**Crystals of space group R-3m: volume per atom and formation energy**

What follows are the calculated volume per atom and formation energy of 10 crystals of space group R-3m. The method was r2SCAN, and the program was VASP.

```
crystal     volume per atom (Å³)  formation energy (eV/atom)
ZrTiO4                     10.13                     -3.4044
Ge5SnN8                    10.49                     -0.0197
W2N                        12.13                     -0.1296
Co3Ru2Si10                 13.42                     -0.3536
CuPt                       13.64                     -0.1922
CaPbF4                     15.14                     -3.4375
BiOF                       15.45                     -1.9459
WMo                        16.27                      0.4334
Mg3ZnSe4                   20.02                     -1.2168
Ca2PI                      29.84                     -1.6923
```

There is no clear link between the formation energy and the volume per atom in these crystals. The volume per atom spans a range from 10.13 Å³ for ZrTiO4 to 29.84 Å³ for Ca2PI.